Debye temperature, bulk modulus and longitudinal speed of sound of crystals that contain silicon

The table below lists the Debye temperature, bulk modulus and longitudinal speed of sound of 12 crystals that contain silicon, calculated with PET-MAD-S 1.6 in UPET.

\begin{tabular}{lrrrr}
\hline
crystal & structure & elastic Debye temperature (K) & bulk modulus (GPa) & longitudinal speed of sound (km/s) \\
\hline
Mg4Si3GeN8 & P1 & 818 & 168.3 & 9.408 \\
Ti2NbVSi8 & C222 & 715 & 148.2 & 8.234 \\
MoSiC2 & R3m & 662 & 212.9 & 8.190 \\
Ti2VWSi8 & C222 & 667 & 160.4 & 7.663 \\
Si5Ge & P3m1 & 520 & 84.6 & 7.370 \\
TiTaSi2Ge2 & C2 & 494 & 143.7 & 6.026 \\
HfSiGe3SnN8 & Pm & 403 & 138.9 & 5.892 \\
TiPdSi2 & Pmn2\_1 & 390 & 139.5 & 5.783 \\
AgSi4 & Fmmm & 323 & 92.5 & 5.571 \\
TiPt3Si4 & Pm & 334 & 152.0 & 4.814 \\
ZrTaSi2 & Cmmm & 283 & 131.7 & 4.761 \\
LaSiGe & I-4m2 & 230 & 64.4 & 3.986 \\
\hline
\end{tabular}

In most cases a crystal with a higher Debye temperature than another also has a higher longitudinal speed of sound. An exception is Ti2VWSi8: its Debye temperature is higher than that of MoSiC2 (667 K against 662 K), yet its longitudinal speed of sound is lower (7.663 km/s against 8.190 km/s). Among these crystals, LaSiGe has the lowest longitudinal speed of sound (3.986 km/s) and Mg4Si3GeN8 the highest (9.408 km/s).

Keep in mind that such calculations cannot show whether every one of these crystals can be made, and some are known only on paper.